# Results for point defects in crystals that contain boron: density of states near the Fermi level, distance to the site's neighbours and change in volume per atom

The values in this table were calculated, not taken from elsewhere: density of states near the Fermi level, distance to the site's neighbours and change in volume per atom for 8 point defects in crystals that contain boron, from PBEsol runs in VASP.

<table>
<tr><th>crystal</th><th>crystal structure</th><th>defect</th><th>DOS within 0.4 eV of the Fermi level (states/eV per atom)</th><th>mean distance to neighbours (Å)</th><th>change in volume (%)</th></tr>
<tr><td>ReB2</td><td>P6_3/mmc</td><td>Cr-doped, cell of 24 atoms</td><td>0.3</td><td>2.2025</td><td>−1.4</td></tr>
<tr><td>MgHfB4</td><td>Pmmm</td><td>12.5% Ti</td><td>0.2</td><td>2.4563</td><td>−0.9</td></tr>
<tr><td>Re7B3</td><td>P6_3mc</td><td>7.14% W</td><td>0.5</td><td>2.2797</td><td>0.5</td></tr>
<tr><td>B3PN2</td><td>P3m1</td><td>5.56% O</td><td>0.1</td><td>1.7939</td><td>0.6</td></tr>
<tr><td>CoNi3B2</td><td>Fmm2</td><td>16.7% Cu</td><td>0.7</td><td>2.4612</td><td>1.1</td></tr>
<tr><td>TaVBe2B2</td><td>P-6m2</td><td>Mo-doped, cell of 24 atoms</td><td>0.2</td><td>2.3778</td><td>1.1</td></tr>
<tr><td>V5SiB2</td><td>I4/mcm</td><td>5% Nb</td><td>0.5</td><td>2.5591</td><td>1.7</td></tr>
<tr><td>B7P2N5</td><td>R3m</td><td>14.3% Si</td><td>0.1</td><td>2.1047</td><td>6.7</td></tr>
</table>

The distance to the site's neighbours ranged from 1.7939 Å for B3PN2 with 5.56% O up to 2.5591 Å for V5SiB2 with 5% Nb. Crystals with a higher density of states near the Fermi level mostly had a larger distance to the site's neighbours as well. Re7B3 with 7.14% W and MgHfB4 with 12.5% Ti did not fit this. The density of states near the Fermi level of Re7B3 with 7.14% W was higher (0.5 states/eV per atom against 0.2 states/eV per atom), but its distance to the site's neighbours was smaller, 2.2797 Å against 2.4563 Å.